## Crystals that contain selenium: effective hole mass and minimum direct gap

We calculated the effective hole mass and minimum direct gap of 7 crystals that contain selenium. The method was revPBE, and the program was FLEUR. The crystal structures were relaxed beforehand with PBE. The mean atomic mass is given for reference. It is obtained from the formula, not from the calculations.

```
crystal           hole mass (mₑ)  minimum direct gap (eV)  mean atomic mass (u)
NaAu3Se2 (P-3m1)             0.4                     1.30                128.64
LuTlSeS (R3m)                0.3                     2.21                122.60
LaTlSeS (R3m)                0.4                     2.50                113.58
YTlSeS (R3m)                 0.3                     2.34                101.08
Zn2TeSe (P3m1)               0.2                     0.55                 84.33
Na8SeS3 (Pm-3m)              1.0                     2.49                 29.92
Li8SeS3 (Pm-3m)              0.7                     3.21                 19.22
```

Sorting by minimum direct gap roughly sorts the crystals by effective hole mass as well. Where the minimum direct gap is larger, the effective hole mass is usually larger. The trend does not hold for YTlSeS and NaAu3Se2. YTlSeS has a larger minimum direct gap than NaAu3Se2 (2.34 eV and 1.30 eV). Its effective hole mass of 0.3 mₑ is still smaller than the 0.4 mₑ of NaAu3Se2. 3 crystals in the table contain thallium. Their mean effective hole mass is 0.3 mₑ. The remaining crystals average 0.6 mₑ.